**Calculated Fermi velocity, mean nearest-neighbour distance and density of states near the Fermi level of crystals that contain bismuth**

For 7 crystals that contain bismuth we list here the Fermi velocity, mean nearest-neighbour distance and density of states near the Fermi level, which were obtained from calculations with PBE, carried out in VASP 6.6.1.

```
crystal   structure  mean Fermi velocity (×10⁵ m/s)  mean nearest-neighbour distance (Å)  DOS within 0.2 eV of the Fermi level (states/eV per atom)
CuBiSe2         R3m                            3.20                               2.5798                                                       0.33
InNi2Bi        Immm                            5.28                               2.7866                                                       0.65
NiAuBi2       P-3m1                            6.07                               2.7730                                                       0.48
Ag2BiSb       P-6m2                            7.93                               2.8801                                                       0.44
ZnSnBiSb        R3m                            8.41                               2.9514                                                       0.50
CdBi2        P6/mmm                            8.56                               3.2833                                                       0.62
Zn3Bi        I4/mmm                           12.49                               3.0723                                                       0.32
```

Comparing the mean nearest-neighbour distance with the Fermi velocity, one finds that the two mostly rise together, a larger mean nearest-neighbour distance going with a higher Fermi velocity in most of the table. The tendency does not hold everywhere. Compared with NiAuBi2, InNi2Bi has the larger mean nearest-neighbour distance (2.7866 Å against 2.7730 Å) but a Fermi velocity that is lower, 5.28 ×10⁵ m/s against 6.07 ×10⁵ m/s. Among these crystals the mean nearest-neighbour distance is largest for CdBi2, at 3.2833 Å, and smallest for CuBiSe2, at 2.5798 Å.